## Table of density, Debye temperature, maximum zone-centre phonon frequency without LO shift and lattice parameter a for crystals of the Cu3Au type

Below are the density, Debye temperature, maximum zone-centre phonon frequency without LO shift and lattice parameter a of 12 crystals of the Cu3Au type. Every value was computed with PBEsol using the unnamed plane-wave code.

```
crystal  density (g/cm³)  elastic Debye temperature (K)  max. phonon at Γ, no LO shift (cm⁻¹)   a (Å)
MnAl3               4.06                          568.7                                383.63  3.8158
Fe3Au              11.92                          369.9                                271.25  3.7026
NiMo3              10.25                          404.0                                268.09  3.8285
TiAl3               3.48                          614.7                                352.41  3.9484
YPt3               16.69                          297.1                                203.00  4.0629
TiPt3              17.73                          359.4                                177.05  3.8995
MnPt3              18.29                          326.3                                210.07  3.8733
TiNi3               8.25                          538.9                                280.09  3.5586
NiPd3              11.51                          344.7                                242.03  3.7923
NbPt3              18.26                          298.2                                170.26  3.9512
PdIr3              20.03                          388.9                                216.80  3.8400
NiPt3              19.11                          316.1                                213.29  3.8246
```

Broadly speaking, crystals whose density is higher mostly have a lower maximum zone-centre phonon frequency without LO shift. One exception is PdIr3 against TiPt3: PdIr3 has the higher density (20.03 g/cm³ against 17.73 g/cm³), yet its maximum zone-centre phonon frequency without LO shift is higher, at 216.80 cm⁻¹ compared with 177.05 cm⁻¹.

Of the crystals in the table, 5 contain platinum. Their mean density is 18.02 g/cm³, while that of the others is 9.93 g/cm³. PdIr3 has the highest density in the table, at 20.03 g/cm³, while TiAl3 has the lowest density, at 3.48 g/cm³.